This entry covers 8 crystals that contain molybdenum. Their elastic constant C11 and mean nearest-neighbour distance come from PBEsol calculations run in Quantum ESPRESSO.

| crystal | C11 (GPa) | mean nearest-neighbour distance (Å) |
|---|---|---|
| BaMoO4 (I4_1/a) | 97.53 | 1.93 |
| MoN (wurtzite) | 317.68 | 1.97 |
| TaMoC2 (P4/mmm) | 630.36 | 2.19 |
| PtIrMo6 (Pm-3) | 535.26 | 2.54 |
| CoMo (CsCl type) | 157.96 | 2.56 |
| NiMo (P4/mmm) | 465.23 | 2.60 |
| NiMo3 (Cu3Au type) | 313.35 | 2.71 |
| PtWMo2 (P4/mmm) | 405.59 | 2.77 |

PtWMo2 has the largest mean nearest-neighbour distance in the table, at 2.77 Å, and BaMoO4 the smallest, at 1.93 Å. Sorting the crystals by elastic constant C11 does not bring any clear order into the mean nearest-neighbour distance. With an elastic constant C11 of 317.68 GPa, MoN is very close to NiMo3 at 313.35 GPa. In mean nearest-neighbour distance, however, the two are well apart, at 1.97 Å and 2.71 Å.